Table contents: elastic constant C13, shear modulus and elastic constant C33 of 15 crystals of space group R-3m, from PBEsol calculations performed with the unnamed plane-wave code.

```
crystal   C13 (GPa)  shear modulus (GPa)  C33 (GPa)
K4PCl             7                  6.2         13
ZrSn3Se8         19                 16.6         57
SnPb6Te7         35                 27.8         66
InCu3O2          51                  9.8         85
NaCrS2           37                 39.0         95
Ge2SeS           46                 50.8        113
Ba3Ta2O8         64                 25.5        188
YCuO2            95                 35.6        288
PtSnO2          134                 23.9        304
TiAlC2          164                 99.7        334
MoGeO2           46                 82.9        409
TiW4            205                118.2        410
Ge3Sn3N8         90                114.7        429
ScAlN2           91                167.1        526
TaSiC2          129                183.7        580
```

- Crystals with a higher shear modulus tend to have a higher elastic constant C33.
- For NaCrS2 and PtSnO2 the trend does not hold: NaCrS2 has the higher shear modulus (39.0 GPa, 23.9 GPa for PtSnO2), and its elastic constant C33 of 95 GPa is lower than the 304 GPa of PtSnO2.
- The shear modulus of TaSiC2, 183.7 GPa, is the maximum of the set. The minimum, 6.2 GPa, belongs to K4PCl.